Calculated mean nearest-neighbour distance and density for crystals that contain magnesium

This entry gives mean nearest-neighbour distance and density for 16 crystals that contain magnesium. The values come from PET-OMat-S calculations in UPET 0.3.1. The mean atomic mass is given for reference. It follows directly from the formula. These calculations do not show whether all of these crystals can be made. Some exist only on paper.

```json
[
  {"crystal": "MgIr2Si (Heusler)", "mean nearest-neighbour distance (Å)": 2.611, "density (g/cm³)": 13.236, "mean atomic mass (u)": 109.21},
  {"crystal": "CaMgMn2Bi4 (Pmm2)", "mean nearest-neighbour distance (Å)": 3.044, "density (g/cm³)": 7.935, "mean atomic mass (u)": 126.27},
  {"crystal": "Ba2MgTeO6 (Fm-3m)", "mean nearest-neighbour distance (Å)": 2.174, "density (g/cm³)": 6.202, "mean atomic mass (u)": 52.26},
  {"crystal": "MgZnCdO3 (Cmc2_1)", "mean nearest-neighbour distance (Å)": 2.033, "density (g/cm³)": 5.071, "mean atomic mass (u)": 41.68},
  {"crystal": "Mg2Cd2HgSe5 (P3m1)", "mean nearest-neighbour distance (Å)": 2.645, "density (g/cm³)": 4.992, "mean atomic mass (u)": 86.89},
  {"crystal": "MgCd2Te3 (Imm2)", "mean nearest-neighbour distance (Å)": 2.836, "density (g/cm³)": 4.898, "mean atomic mass (u)": 105.32},
  {"crystal": "Mg3Zn3Cd2O8 (Cm)", "mean nearest-neighbour distance (Å)": 2.018, "density (g/cm³)": 4.809, "mean atomic mass (u)": 38.87},
  {"crystal": "MgCu3HgS5 (R3m)", "mean nearest-neighbour distance (Å)": 2.312, "density (g/cm³)": 4.729, "mean atomic mass (u)": 57.58},
  {"crystal": "MgCu2SiSe4 (Pmn2_1)", "mean nearest-neighbour distance (Å)": 2.378, "density (g/cm³)": 4.569, "mean atomic mass (u)": 61.92},
  {"crystal": "Li2MgPb (P6_3/mmc)", "mean nearest-neighbour distance (Å)": 2.861, "density (g/cm³)": 4.489, "mean atomic mass (u)": 61.35},
  {"crystal": "MgZnTeSe (Cc)", "mean nearest-neighbour distance (Å)": 2.573, "density (g/cm³)": 4.323, "mean atomic mass (u)": 74.06},
  {"crystal": "MgZnO2 (Cm)", "mean nearest-neighbour distance (Å)": 1.991, "density (g/cm³)": 4.104, "mean atomic mass (u)": 30.42},
  {"crystal": "MgZnSe2 (Pca2_1)", "mean nearest-neighbour distance (Å)": 2.514, "density (g/cm³)": 4.068, "mean atomic mass (u)": 61.91},
  {"crystal": "MgCo2S4 (spinel)", "mean nearest-neighbour distance (Å)": 2.304, "density (g/cm³)": 3.827, "mean atomic mass (u)": 38.63},
  {"crystal": "Mg2Co (CdI2 type)", "mean nearest-neighbour distance (Å)": 2.644, "density (g/cm³)": 3.486, "mean atomic mass (u)": 35.85},
  {"crystal": "SrMgH4 (P4/mmm)", "mean nearest-neighbour distance (Å)": 2.241, "density (g/cm³)": 2.557, "mean atomic mass (u)": 19.33}
]
```

The highest density is that of MgIr2Si, at 13.236 g/cm³. The lowest density is that of SrMgH4, at 2.557 g/cm³. The mean atomic mass follows the density in most cases. A higher density tends to mean a higher mean atomic mass. An example that breaks the trend is MgZnCdO3, whose density of 5.071 g/cm³ is higher than the 4.323 g/cm³ of MgZnTeSe, but whose mean atomic mass of 41.68 u is lower than the 74.06 u of MgZnTeSe. Why is MgZnTeSe less dense than MgZnCdO3 with heavier atoms? Its atoms take up more room, 28.45 Å³ per atom against 13.65 Å³. Compare MgZnCdO3 with Mg2Cd2HgSe5. Density: 5.071 g/cm³ and 4.992 g/cm³, nearly the same. Mean atomic mass: 41.68 u and 86.89 u, clearly different.